# Crystals that contain thallium and their calculated maximum atomic spin moment and band gap on the k-point mesh

We consider 12 crystals that contain thallium. Their maximum atomic spin moment and band gap on the k-point mesh, given in the table, are results of r2SCAN calculations carried out in VASP. It should be mentioned that the crystal structures had been relaxed with PBE+U before these values were calculated. Zero stands for any gap under 0.1 eV. The mean atomic mass requires no calculation of the kind described above, since it is fixed by the formula.

\begin{tabular}{lrrrr}
\hline
crystal & structure & max. spin moment of an atom (μB) & gap on the k-point mesh (eV) & mean atomic mass (u) \\
\hline
MnInTl4F9 & Pmc2\_1 & 4.6 & 1.7 & 77.2 \\
MgTl2FeF7 & Imma & 4.3 & 2.0 & 56.5 \\
TlFeCoO4 & Pnma & 4.1 & 0.0 & 54.7 \\
K2CrTlF6 & Fm-3m & 2.9 & 3.3 & 44.9 \\
Cr2TlCoO6 & C2/m & 2.8 & 0.9 & 46.3 \\
V7TlO12 & C2/m & 2.0 & 0.0 & 37.6 \\
TaCr3TlO9 & P-6c2 & 1.9 & 0.8 & 49.0 \\
KVTl2F6 & P-1 & 1.9 & 1.0 & 61.3 \\
Na3TlNi4F12 & Amm2 & 1.7 & 3.0 & 36.8 \\
RbTlNiO2 & Cccm & 1.6 & 0.0 & 76.1 \\
Ti2VTl6F18 & P-3m1 & 1.0 & 0.8 & 63.5 \\
VTl2CuO4 & P2\_1 & 0.0 & 2.2 & 73.4 \\
\hline
\end{tabular}

With mean atomic masses of 77.2 u and 76.1 u, MnInTl4F9 and RbTlNiO2 are almost alike in this respect, yet the band gap on the k-point mesh is 1.7 eV for the one and 0.0 eV for the other. In this table, the mean atomic mass and the band gap on the k-point mesh show no clear relation to each other.